Crystals of space group Pmma, calculated mean nearest-neighbour distance, transverse speed of sound, longitudinal speed of sound and Young's modulus

Below are mean nearest-neighbour distance, transverse speed of sound, longitudinal speed of sound and Young's modulus of 6 crystals of space group Pmma. All values were calculated with rigid-ion Morse in LAMMPS 22 Jul 2025.

```
crystal    mean nearest-neighbour distance (Å)  transverse speed of sound (km/s)  longitudinal speed of sound (km/s)  Young's modulus (GPa)
BaSrZr2O6                               2.2362                             4.218                                 7.4                 257.64
SrCaGe2O6                               2.0406                             4.536                                 8.0                 293.29
Sr2SiGeO6                               2.0307                             4.178                                 7.7                 257.32
Zr2TiSnO8                               2.0233                             4.589                                 8.5                 298.69
SnSiO4                                  1.7075                             2.909                                 7.0                  61.48
TiSiO4                                  1.6633                             4.133                                 8.9                  90.19
```

The highest Young's modulus belongs to Zr2TiSnO8 (298.69 GPa), the lowest to SnSiO4 (61.48 GPa). Every crystal holds the same rank in transverse speed of sound as in Young's modulus.